Crystals that contain potassium: effective electron mass and band gap

Below are the effective electron mass and band gap of 11 crystals that contain potassium. Each value was computed with r2SCAN in VASP. Before these calculations, the structures had been relaxed with a different method, PBE.

```
crystal             electron mass (mₑ)  band gap (eV)
K3NbO8 (I-42m)                     2.7           3.27
KNaNb2O6 (R3m)                     1.0           2.95
KLi2AgF4 (I-4)                     0.7           3.08
KZr2AlO6 (Amm2)                    0.6           3.63
KYHf2O6 (Fm-3m)                    0.6           3.07
KPb2IO6 (Fm-3m)                    0.4           2.61
K5Br4Cl (I4/mmm)                   0.4           5.00
CsKAgSbCl6 (F-43m)                 0.4           1.66
K5NaS3 (P-62m)                     0.3           1.85
K2SnI3Br3 (Fmm2)                   0.3           0.73
KIn2AgSe4 (I-4)                    0.1           0.89
```

As a rule, a larger band gap goes with a larger effective electron mass, though not in every case. The tendency does not hold for K5Br4Cl and KNaNb2O6. The band gap of K5Br4Cl, 5.00 eV, is larger than that of KNaNb2O6, 2.95 eV, but its effective electron mass, 0.4 mₑ, is smaller than the 1.0 mₑ of KNaNb2O6. K3NbO8 has the largest effective electron mass in the table (2.7 mₑ). The smallest effective electron mass is found for KIn2AgSe4 (0.1 mₑ). Among the 5 crystals that contain oxygen, the effective electron mass averages 1.1 mₑ, and among the others it averages 0.4 mₑ.